## The band gap and maximum atomic spin moment of crystals of four elements from calculation

This table covers 6 crystals of four elements. For each of them it gives the band gap and maximum atomic spin moment. The values come from optB88-vdW+U calculations run in VASP 6.6.1. The calculations used structures relaxed earlier with PBEsol.

```
crystal     structure  band gap (eV)  max. spin moment of an atom (μB)
Gd4BiSbO4      P4/mmm           0.00                              6.84
GdYSc2O6       Pmn2_1           4.46                              6.84
Eu2HgTe2Se     I4/mmm           0.00                              6.68
MnCdC2O6          R-3           2.83                              4.63
MnNiC2O6          R-3           3.05                              4.62
MnCoC2O6          R-3           0.00                              4.59
```

The maximum atomic spin moment is almost equal for MnNiC2O6 and MnCoC2O6, at 4.62 μB and 4.59 μB. The band gap is not. It is 3.05 eV for MnNiC2O6 and 0.00 eV for MnCoC2O6. The maximum atomic spin moments and the band gaps of these crystals appear unrelated. The 3 crystals that contain carbon have a mean maximum atomic spin moment of 4.61 μB. The others have a mean of 6.79 μB.